## Change in volume per atom and substitution energy for phosphorus-doped crystals

Calculated values (PBE+D3(BJ), VASP 6.6.1) of the change in volume per atom and substitution energy are listed for 12 phosphorus-doped crystals.

```
crystal	crystal structure	defect	change in volume (%)	substitution energy (eV)
W2TeSe3	P3m1	P-doped, cell of 24 atoms	-1.844	0.21
TeSe	P3_221	P-doped, +1.6% biaxial strain in the (0001) plane, cell of 24 atoms	-1.766	0.65
PtSnSe2S2	P3m1	P-doped, cell of 24 atoms	-1.472	0.66
Sb2Te3	R-3m	P-doped, cell of 35 atoms	-2.308	0.88
Sb2TeSe2	R3m	P-doped, cell of 35 atoms	-1.673	0.93
Sb2S3	C2/m	P-doped, cell of 30 atoms	-2.641	1.43
InSe	P-6m2	P-doped, cell of 32 atoms	-1.230	1.55
Ga3InTeSe3	P3m1	P-doped, cell of 32 atoms	-1.361	1.68
ZrSnSe2S2	Pm	P-doped, cell of 24 atoms	-1.578	1.72
ZrSnS4	P2/m	P-doped, cell of 24 atoms	-0.166	1.77
TaWS4	P-6m2	P-doped, cell of 24 atoms	-0.096	2.20
TaMo3S8	Pmm2	P-doped, cell of 24 atoms	-0.412	2.24
```

The change in volume per atom tends to be larger where the substitution energy is higher. Counterexample: P-doped Sb2S3 and P-doped TeSe. Substitution energy: 1.43 eV and 0.65 eV. Change in volume per atom: −2.641 % and −1.766 %. So P-doped Sb2S3 has the higher substitution energy and yet the smaller change in volume per atom. P-doped Sb2TeSe2 and P-doped PtSnSe2S2 also depart from the tendency: the substitution energy of P-doped Sb2TeSe2, 0.93 eV, is higher than that of P-doped PtSnSe2S2, 0.66 eV, but the change in volume per atom of P-doped Sb2TeSe2, −1.673 %, is smaller than that of P-doped PtSnSe2S2, −1.472 %. Mean substitution energy: 0.87 eV for the 5 crystals that contain tellurium, 1.65 eV for the rest. All defects are taken as neutral. The energies refer to exchange of atoms with the pure elements.